Crystals that contain arsenic: volume per atom and density

Below are volume per atom and density for 9 crystals that contain arsenic. The values were computed with PBE+D4, using the unnamed code. Unlike the other values, the mean atomic mass is not computed. It is derived from the formula.

| crystal | volume per atom (Å³) | mean atomic mass (u) | density (g/cm³) |
|---|---|---|---|
| ScAs (rock salt) | 19.9 | 59.9 | 4.989 |
| Ca3AsP (Pm-3m) | 29.6 | 45.2 | 2.540 |
| InAs (zinc blende) | 28.5 | 94.9 | 5.527 |
| GaAs (wurtzite) | 22.7 | 72.3 | 5.298 |
| As2Se (I4_1/amd) | 21.1 | 76.3 | 6.010 |
| InAs (wurtzite) | 28.5 | 94.9 | 5.530 |
| GaAs (zinc blende) | 22.7 | 72.3 | 5.300 |
| BAs (zinc blende) | 13.5 | 42.9 | 5.288 |
| AlAs (zinc blende) | 22.7 | 51.0 | 3.726 |

Density: maximum 6.010 g/cm³ (As2Se), minimum 2.540 g/cm³ (Ca3AsP). Crystals with a higher mean atomic mass mostly have a higher density as well. AlAs and BAs depart from this. The mean atomic mass of AlAs is higher (51.0 u against 42.9 u), but its density is lower (3.726 g/cm³ against 5.288 g/cm³). AlAs is less dense than BAs although its atoms are heavier. Its volume per atom is 22.7 Å³, against 13.5 Å³ for BAs. Since density is mean atomic mass divided by volume per atom, this accounts for the difference. The series BAs 5.288 g/cm³, AlAs 3.726 g/cm³, GaAs (zinc blende) 5.300 g/cm³, InAs (zinc blende) 5.527 g/cm³ replaces one element by the next below it in its group. The density rises at some steps and falls at others.